Overview of point defects in crystals that contain gallium with calculated defect formation energy and maximum gap near the Fermi level

The table lists the defect formation energy and maximum gap near the Fermi level of 11 point defects in crystals that contain gallium, calculated with PBEsol in Quantum ESPRESSO.

| crystal | crystal structure | defect | defect formation energy (eV) | max. gap near the Fermi level (eV) |
|---|---|---|---|---|
| Ga2Si2O7 | C2/m | H interstitial, cell of 34 atoms | 1.63 | 3.451 |
| AlGa2InO6 | R3 | Al-on-Ga antisite (site 1 of 2), cell of 40 atoms | -2.79 | 2.690 |
| AlGaIn2O6 | R3 | Ga-on-In antisite (site 1 of 2), cell of 40 atoms | -0.41 | 2.148 |
| GaCuI4 | I-4 | Cu vacancy, cell of 29 atoms | 0.63 | 1.827 |
| AlGaIn2P4 | I-4 | In-on-Al antisite, cell of 32 atoms | 0.87 | 1.320 |
| AlGa2As2P | Imm2 | P-on-As antisite, cell of 30 atoms | -0.19 | 1.291 |
| InGaZnO4 | R3m | In-on-Zn antisite, cell of 28 atoms | 0.74 | 1.235 |
| Al2GaInN4 | Cm | N-on-Ga antisite, cell of 32 atoms | 6.40 | 0.612 |
| Y2GaN3 | P3m1 | Y vacancy (site 1 of 4), cell of 35 atoms | 9.92 | 0.543 |
| Ga3AsP2 | I-4m2 | P vacancy, cell of 29 atoms | 3.51 | 0.537 |
| Ga2AsP | P3m1 | Ga-on-P antisite (site 2 of 3), cell of 36 atoms | 2.26 | 0.438 |

Ranking the crystals by defect formation energy and by maximum gap near the Fermi level gives broadly opposite orders, with a higher defect formation energy usually meaning a smaller maximum gap near the Fermi level. The tendency does not hold between the H interstitial in Ga2Si2O7 and the P-on-As antisite in AlGa2As2P: the defect formation energy is 1.63 eV for the H interstitial in Ga2Si2O7 and -0.19 eV for the P-on-As antisite in AlGa2As2P, but the maximum gap near the Fermi level is 3.451 eV for the H interstitial in Ga2Si2O7 and 1.291 eV for the P-on-As antisite in AlGa2As2P, so the H interstitial in Ga2Si2O7 has the larger maximum gap near the Fermi level. Another exception involves the N-on-Ga antisite in Al2GaInN4 and the Ga-on-P antisite in Ga2AsP. The defect formation energy of the N-on-Ga antisite in Al2GaInN4 is higher than that of the Ga-on-P antisite in Ga2AsP, at 6.40 eV versus 2.26 eV, but its maximum gap near the Fermi level of 0.612 eV is larger than the 0.438 eV of the Ga-on-P antisite in Ga2AsP. The Al-on-Ga antisite in AlGa2InO6 marks the lower end of the defect formation energy values with -2.79 eV, and the Y vacancy in Y2GaN3 the upper end with 9.92 eV. The 4 crystals that contain oxygen have a mean defect formation energy of -0.21 eV, the others a mean of 3.34 eV. All defects carry no charge. Their energies assume that atoms are exchanged with the pure elements.